# Values of band gap and electron affinity in films with (001) faces

All values in the table were calculated with r2SCAN+rVV10 using the unnamed plane-wave code. They cover the band gap and electron affinity of 9 films with (001) faces.

| crystal | crystal structure | film | band gap (eV) | electron affinity (eV) |
|---|---|---|---|---|
| NbNiO4(001) | P2/c | 9.9 Å | 0.57 | 7.00 |
| PbS(001) | rock salt | 9.0 Å | 1.23 | 3.36 |
| MoPbO4(001) | I4_1/a | 9.0 Å | 2.74 | 4.35 |
| ZnGeO3(001) | Pnma | 10.0 Å | 2.02 | 5.31 |
| BaMoO4(001) | I4_1/a | 12.6 Å | 4.37 | 2.76 |
| CdO(001) | P4_2/mnm | 7.2 Å | 0.83 | 5.11 |
| SrGeF6(001) | Fm-3m | 12.6 Å | 6.83 | 2.37 |
| ZnMoO4(001) | P2/c | 7.3 Å | 2.64 | 5.27 |
| ZrSiO4(001) | I4_1/a | 10.5 Å | 4.56 | 3.17 |

- Of all entries, the electron affinity is largest for NbNiO4(001), at 7.00 eV, and smallest for SrGeF6(001), at 2.37 eV.
- Electron affinity and band gap mostly move in opposite directions in this set.
- ZnGeO3(001) has a larger electron affinity than CdO(001), 5.31 eV against 5.11 eV, but a larger band gap, 2.02 eV against 0.83 eV. This runs against the trend.